For 8 crystals of space group Pm, the table gives the longitudinal speed of sound, estimated Vickers hardness, transverse speed of sound and density as obtained from PET-OMAD-S calculations carried out with UPET.

| crystal | longitudinal speed of sound (km/s) | estimated Vickers hardness (GPa) | transverse speed of sound (km/s) | density (g/cm³) |
|---|---|---|---|---|
| Al2GaBP2N2 | 8.186 | 11.15 | 4.574 | 3.53 |
| Al2Ga2PN3 | 7.290 | 9.54 | 3.843 | 4.28 |
| AlGaAsP | 5.674 | 6.02 | 3.192 | 3.91 |
| GaAl3As4 | 5.322 | 5.34 | 2.941 | 4.09 |
| Al3GaSbAs2P | 5.238 | 5.12 | 2.914 | 3.99 |
| AlGaSbAs | 4.578 | 4.92 | 2.623 | 4.72 |
| AlIn5As3P3 | 4.506 | 4.37 | 2.427 | 4.92 |
| Al3GaSb4 | 4.325 | 4.00 | 2.407 | 4.57 |

Of the crystals listed, AlIn5As3P3 has the highest density, 4.92 g/cm³, and Al2GaBP2N2 the lowest, 3.53 g/cm³. If the crystals are compared in pairs, the one with the higher density mostly has the lower transverse speed of sound. Al2Ga2PN3 and Al3GaSbAs2P go against this trend. Al2Ga2PN3 has the higher density of the two (4.28 g/cm³ against 3.99 g/cm³), yet its transverse speed of sound, 3.843 km/s, is higher than that of Al3GaSbAs2P, 2.914 km/s.